Table of band gap, lattice parameter b and volume per atom for crystals of space group Pm that contain selenium

The table lists the band gap, lattice parameter b and volume per atom of 20 crystals of space group Pm that contain selenium, calculated with rev-vdW-DF2 in CP2K.

\begin{tabular}{lrrr}
\hline
crystal & band gap (eV) & b (Å) & volume per atom (Å³) \\
\hline
Bi4Se4IBr3 & 1.23 & 4.215 & 31.75 \\
Ge4TeSe2S & 0.72 & 3.967 & 25.14 \\
Sn4Se7S & 0.27 & 3.906 & 26.51 \\
Sn2SeS3 & 0.74 & 3.781 & 24.19 \\
PtSnSe2S2 & 0.33 & 3.760 & 22.29 \\
Ti4Te5Se3 & 0.00 & 3.681 & 26.17 \\
HfTiSn2Se3S5 & 0.00 & 3.658 & 23.37 \\
Mo4Te5Se3 & 0.00 & 3.453 & 24.49 \\
WMo3Te3Se3S2 & 0.59 & 3.381 & 22.21 \\
NbW3Se8 & 0.00 & 3.336 & 21.56 \\
Mo4TeSe4S3 & 0.65 & 3.309 & 20.56 \\
W3MoTe2Se2S4 & 0.65 & 3.306 & 20.81 \\
WMo3TeSe3S4 & 0.75 & 3.278 & 20.16 \\
W4TeSe3S4 & 0.87 & 3.276 & 20.26 \\
MoSeS & 0.79 & 3.256 & 19.63 \\
NbW3Se2S6 & 0.00 & 3.248 & 19.37 \\
NbMo3SeS7 & 0.00 & 3.247 & 18.75 \\
Ti2W2SeS7 & 0.00 & 3.244 & 18.96 \\
WMo3Se3S5 & 0.80 & 3.226 & 19.09 \\
Re4TeSe4S3 & 0.00 & 3.131 & 20.53 \\
\hline
\end{tabular}

- The lattice parameter b hardly separates MoSeS from NbW3Se2S6, at 3.256 Å and 3.248 Å, while the band gap does, at 0.79 eV and 0.00 eV.
- No clear relation between lattice parameter b and band gap emerges from the table.
- The mean band gap is 0.00 eV for the 3 crystals that contain niobium and 0.49 eV for all others.